**Results for crystals that contain sulfur: formation energy, mean nearest-neighbour distance and Young's modulus**

We calculated the formation energy, mean nearest-neighbour distance and Young's modulus of 10 crystals that contain sulfur with PET-OMat-S as implemented in UPET, and the values are collected in the table.

```
crystal              formation energy (eV/atom)  mean nearest-neighbour distance (Å)  Young's modulus (GPa)
Pb4Se5S3 (Cm)                             -0.01                               2.7769                     36
Cd5TeSe3S (Pm)                            -0.58                               2.6683                     41
TiSn3Te4S4 (R3m)                          -0.41                               2.6446                     12
Mg8Te2Se3S3 (P3m1)                        -1.19                               2.5506                     41
MgCd3SeS3 (R3m)                           -0.82                               2.5474                     47
AgBiS (Pnma)                              -0.07                               2.5449                     19
Mg3CdSe2S2 (Cmm2)                         -1.15                               2.5226                     45
Zn4Pb4SeS7 (Cm)                           -0.60                               2.4704                     43
GaAgHg2Se2S2 (Fmm2)                       -0.32                               2.4652                     45
HfVS4 (Pc)                                -0.99                               2.4182                     99
```

Of the crystals in the table, HfVS4 had the highest Young's modulus (99 GPa) and TiSn3Te4S4 the lowest Young's modulus (12 GPa). In most cases, a larger mean nearest-neighbour distance was accompanied by a lower Young's modulus. An exception was MgCd3SeS3, whose mean nearest-neighbour distance of 2.5474 Å exceeded the 2.4704 Å of Zn4Pb4SeS7, while its Young's modulus of 47 GPa was higher than the 43 GPa of Zn4Pb4SeS7. An additional deviation was observed between Cd5TeSe3S and AgBiS. Compared with AgBiS, Cd5TeSe3S showed a larger mean nearest-neighbour distance (2.6683 Å against 2.5449 Å), while its Young's modulus was higher (41 GPa against 19 GPa).